### A table of volume per atom and density for crystals of space group P3m1

The 13 crystals of space group P3m1 in the table were treated with rSCAN in VASP 6.6.1, and their volume per atom and density are given as calculated.

| crystal | volume per atom (Å³) | density (g/cm³) |
|---|---|---|
| HfMoCN | 11.10 | 11.24 |
| In2NiPd | 18.31 | 8.95 |
| InCuSnBi | 25.22 | 8.33 |
| MgHgO2 | 14.38 | 7.42 |
| Ge3Pb | 27.36 | 6.45 |
| In3SbAs2 | 30.73 | 5.55 |
| GaIn2Sb2As | 30.92 | 5.53 |
| Ge3Sn | 25.95 | 5.39 |
| Ga3SbAs2 | 24.83 | 5.36 |
| AlGaInAs3 | 24.64 | 4.90 |
| AlGaSbAs | 26.14 | 4.66 |
| Si7Ge3Sn2 | 23.01 | 3.92 |
| Al3SbAs2 | 24.99 | 3.90 |

HfMoCN has the highest density in the table, at 11.24 g/cm³, and Al3SbAs2 the lowest, at 3.90 g/cm³. Knowing the density of a crystal in this set says little about its volume per atom.

In g/cm³, the density is 1.6605 times the mean atomic mass in u divided by the volume per atom in Å³. Along the series Al3SbAs2 3.90 g/cm³, Ga3SbAs2 5.36 g/cm³, In3SbAs2 5.55 g/cm³, only one element changes, moving down a group, and the density rises at each step. A mean density of 4.98 g/cm³ is found for the 6 crystals that contain arsenic, compared with 7.39 g/cm³ for all others.